# Films with (010) faces: calculated mean nearest-neighbour distance, surface energy, density of states near the Fermi level and work function

The table gives the mean nearest-neighbour distance, surface energy, density of states near the Fermi level and work function calculated for 13 films with (010) faces. The calculations were performed with VASP at the LDA level.

```
crystal        crystal structure    film  mean nearest-neighbour distance (Å)  surface energy (J/m²)  DOS within 0.2 eV of the Fermi level (states/eV per atom)  work function (eV)
TaV2W3(010)                 Cmmm   4.4 Å                                2.539                  3.218                                                       1.26               4.887
TaMo4(010)                  Fmmm   4.5 Å                                2.540                  3.026                                                       0.98               4.772
NiPdSiGe(010)             Pmc2_1  11.8 Å                                2.332                  1.917                                                       0.42               4.626
TaNb2CN2(010)               Immm   6.6 Å                                2.109                  1.802                                                       0.61               3.650
Co3NiSi2(010)             P2_1/m   3.7 Å                                2.273                  2.755                                                       1.53               5.176
PdPTe(010)                    Cm   3.6 Å                                2.306                  0.574                                                       0.42               4.952
HfTiSi2(010)              P2_1/m   5.5 Å                                2.462                  2.217                                                       0.53               4.208
NbWMo(010)                  Fmm2  11.2 Å                                2.687                  3.159                                                       0.75               4.832
CoNiSi2(010)              Pmn2_1   5.1 Å                                2.239                  2.987                                                       0.90               5.134
TiTaW2(010)                 Cmm2   6.8 Å                                2.682                  3.012                                                       1.23               4.991
TiO(010)                    C2/m   8.2 Å                                1.984                  1.551                                                       0.41               3.071
LiMg2Sn(010)                  Cm   9.7 Å                                2.898                  0.669                                                       0.36               3.438
MnNiP(010)                  Pnma   5.2 Å                                2.215                  2.418                                                       0.91               5.017
```

Among the crystals considered, Co3NiSi2(010) has the largest work function, at 5.176 eV, while the smallest work function, 3.071 eV, is obtained for TiO(010). On the whole, crystals with a larger work function are found to have a higher density of states near the Fermi level. A deviation is observed for CoNiSi2(010) compared with TaV2W3(010). Its work function is larger (5.134 eV against 4.887 eV), but its density of states near the Fermi level (0.90 states/eV per atom) is lower than that of TaV2W3(010) (1.26 states/eV per atom). An additional counterexample is provided by PdPTe(010) relative to TaMo4(010). The larger work function is found for PdPTe(010) (4.952 eV, as opposed to 4.772 eV), while the density of states near the Fermi level of PdPTe(010), at 0.42 states/eV per atom, is lower than that of TaMo4(010) at 0.98 states/eV per atom. When the crystals are grouped, the 4 that contain nickel show a mean work function of 4.988 eV, while the remainder show 4.311 eV.